### Crystals that contain copper: maximum atomic spin moment and formation energy

Each of the 10 crystals that contain copper in the table was calculated with PBE in VASP, and the columns give the maximum atomic spin moment and formation energy that came out.

| crystal | structure | max. spin moment of an atom (μB) | formation energy (eV/atom) |
|---|---|---|---|
| Mg2FeCuSb2 | Pnma | 2.15 | −0.112 |
| MgZn8CuO10 | C222 | 0.57 | −1.428 |
| Ca3FeCu2Pb3 | Imm2 | 2.71 | −0.191 |
| CuSnO3 | C2/m | 0.59 | −1.100 |
| SrFeCu9P4 | C2/m | 1.25 | −0.248 |
| CuRh | CsCl type | 0.81 | 0.157 |
| CuSnO3 | R-3 | 0.57 | −1.049 |
| La2CuSnO6 | R-3 | 0.62 | −2.287 |
| Ba6Mg14NiCu8 | Fm-3m | 0.00 | −0.023 |
| Mn2CuSi4 | Cmcm | 0.95 | −0.138 |

Sorted from the largest maximum atomic spin moment to the smallest maximum atomic spin moment, the list starts with Ca3FeCu2Pb3 at 2.71 μB and ends with Ba6Mg14NiCu8 at 0.00 μB. The formation energy does not follow the maximum atomic spin moment in any clear way across these crystals.